# Calculated density and lattice parameter c for crystals of space group P31m

This covers 8 crystals of space group P31m. The density and lattice parameter c in the table were all obtained from PBEsol calculations in ABINIT 10.8.3.

```
crystal      density (g/cm³)  c (Å)
ZnCd5Te6                 5.8  7.443
Mg3Zn3Te5Se              4.6  7.226
Mg3Zn3TeSe5              4.3  6.785
In6AsN5                  6.7  5.924
Ga6AsN5                  6.1  5.396
Al6AsN5                  3.6  5.199
AlIn2B3N6                5.4  5.013
Al2InB3N6                4.4  4.828
```

Comparing the density with the lattice parameter c across the table, there is no clear pattern. Down one group of the periodic table, Al6AsN5 5.199 Å, Ga6AsN5 5.396 Å, In6AsN5 5.924 Å, the lattice parameter c climbs at each step.